Calculations with PET-MAD-S 1.6, carried out in UPET, provided the Young's modulus, mean nearest-neighbour distance and elastic constant C12 of the 12 crystals of three elements given in the table. Unlike the other columns, the mean atomic mass is not obtained from the calculations but from the formula of each crystal.

| crystal | Young's modulus (GPa) | mean nearest-neighbour distance (Å) | C12 (GPa) | mean atomic mass (u) |
|---|---|---|---|---|
| Hg3SeS2 (I-4m2) | 35 | 2.594 | 32.89 | 124.1 |
| HgCdTe2 (P3m1) | 37 | 2.841 | 32.15 | 142.1 |
| Sr2ZnPt (R3m) | 40 | 2.889 | 33.82 | 108.9 |
| Zn4Te3Se (P-43m) | 63 | 2.552 | 38.69 | 90.4 |
| AlAgTe2 (R-3m) | 64 | 2.886 | 38.16 | 97.5 |
| BeHgS2 (P3m1) | 77 | 2.204 | 45.40 | 68.4 |
| ZnPbP2 (P-4m2) | 82 | 2.445 | 29.48 | 83.6 |
| Lu3ScAg4 (Im-3m) | 88 | 3.034 | 56.63 | 125.2 |
| Co2NCl (P-4m2) | 88 | 1.936 | 33.86 | 41.8 |
| TiTaAl2 (P4/mmm) | 128 | 2.821 | 39.32 | 70.7 |
| CaBe2N2 (P-3m1) | 330 | 1.870 | 54.88 | 17.2 |
| HfTa5C6 (P-3m1) | 364 | 2.237 | 135.75 | 96.3 |

In general, a higher elastic constant C12 is accompanied by a higher Young's modulus. Counter to this tendency, the Young's modulus of Sr2ZnPt (40 GPa) is lower than that of ZnPbP2 (82 GPa), even though the elastic constant C12 of Sr2ZnPt is higher (33.82 GPa vs 29.48 GPa).

An additional case in which the trend is not obeyed is given by BeHgS2 and Co2NCl. Of the two, the higher elastic constant C12 is found for BeHgS2, at 45.40 GPa versus 33.86 GPa, while the Young's modulus of BeHgS2 is lower, at 77 GPa versus 88 GPa. Of the crystals listed, HfTa5C6 has the highest elastic constant C12 (135.75 GPa) and ZnPbP2 the lowest elastic constant C12 (29.48 GPa).